Maximum zone-centre phonon frequency without LO shift, formation energy and volume per atom for crystals of space group P-3m1 that contain sulfur

The table holds calculated maximum zone-centre phonon frequency without LO shift, formation energy and volume per atom. It covers 14 crystals of space group P-3m1 that contain sulfur. The method is PBEsol, and the program is VASP. The mean atomic mass is not a result of the calculations. It follows from the formula.

| crystal | max. phonon at Γ, no LO shift (cm⁻¹) | formation energy (eV/atom) | volume per atom (Å³) | mean atomic mass (u) |
|---|---|---|---|---|
| BaSr2S3 | 254.4 | -2.15 | 28.46 | 68.1 |
| K3NaS2O8 | 1159.3 | -1.97 | 14.50 | 23.7 |
| Hf2SN2 | 627.2 | -1.90 | 13.87 | 83.4 |
| Ce2ZrS6 | 293.0 | -1.66 | 21.47 | 62.6 |
| Hf2P2S | 342.4 | -0.88 | 17.61 | 90.2 |
| Na3LiS4 | 430.2 | -0.84 | 20.24 | 25.5 |
| LiIrS2 | 351.7 | -0.80 | 15.56 | 65.8 |
| KIrS2 | 344.9 | -0.75 | 19.98 | 73.9 |
| NaIrS2 | 343.6 | -0.74 | 17.82 | 69.8 |
| SnPb2SeS2 | 222.9 | -0.51 | 25.88 | 112.7 |
| Sn2PbS3 | 232.9 | -0.49 | 24.35 | 90.1 |
| Sn3Te2S | 179.0 | -0.33 | 28.39 | 107.2 |
| In3Te2S | 145.4 | -0.32 | 26.66 | 105.3 |
| Bi3Se2S | 194.1 | -0.20 | 26.02 | 136.2 |

The volumes per atom mostly run against the maximum zone-centre phonon frequencies without LO shift. A crystal with a higher maximum zone-centre phonon frequency without LO shift usually has a smaller volume per atom. Compare BaSr2S3 with Bi3Se2S. The maximum zone-centre phonon frequency without LO shift of BaSr2S3, 254.4 cm⁻¹, is higher than the 194.1 cm⁻¹ of Bi3Se2S. The volume per atom of BaSr2S3, 28.46 Å³, is larger than the 26.02 Å³ of Bi3Se2S. This goes against the tendency. A further case runs against the tendency. For Na3LiS4, the maximum zone-centre phonon frequency without LO shift is 430.2 cm⁻¹, and for Hf2P2S it is 342.4 cm⁻¹. The volume per atom of Na3LiS4 is larger, at 20.24 Å³ compared to 17.61 Å³ for Hf2P2S. The maximum zone-centre phonon frequency without LO shift ranges from 145.4 cm⁻¹ for In3Te2S to 1159.3 cm⁻¹ for K3NaS2O8.